# Films that contain tantalum: minimum direct gap and surface energy

This table collects calculated minimum direct gap and surface energy for 7 films that contain tantalum. The calculations were carried out in SIESTA 5.4.2 with PBE.

```
crystal            crystal structure    film  minimum direct gap (eV)  surface energy (J/m²)
YTaO4(010)                      P2/c   5.5 Å                     4.63                   0.58
Ba2YTaO6(110)                  Fm-3m   9.0 Å                     2.45                   1.38
TaAlO4(001)                     P2/c   4.9 Å                     2.67                   1.35
TaGaO4(010)                   Pmc2_1   5.0 Å                     3.31                   0.35
ScTaO4(010)                     C2/c  10.8 Å                     3.66                   1.03
LiTaO3(11-20)                    R3c   5.2 Å                     3.81                   1.06
ScTaPd2Sn2(11-20)                R3m   4.5 Å                     0.35                   1.42
```

The minimum direct gap ranges from 0.35 eV for ScTaPd2Sn2(11-20) up to 4.63 eV for YTaO4(010). There is a general tendency for the minimum direct gap to be smaller where the surface energy is higher. One exception concerns LiTaO3(11-20) and TaGaO4(010). The surface energy is higher for LiTaO3(11-20) (1.06 J/m²) than for TaGaO4(010) (0.35 J/m²), while the minimum direct gap of LiTaO3(11-20), at 3.81 eV, is larger than that of TaGaO4(010), at 3.31 eV.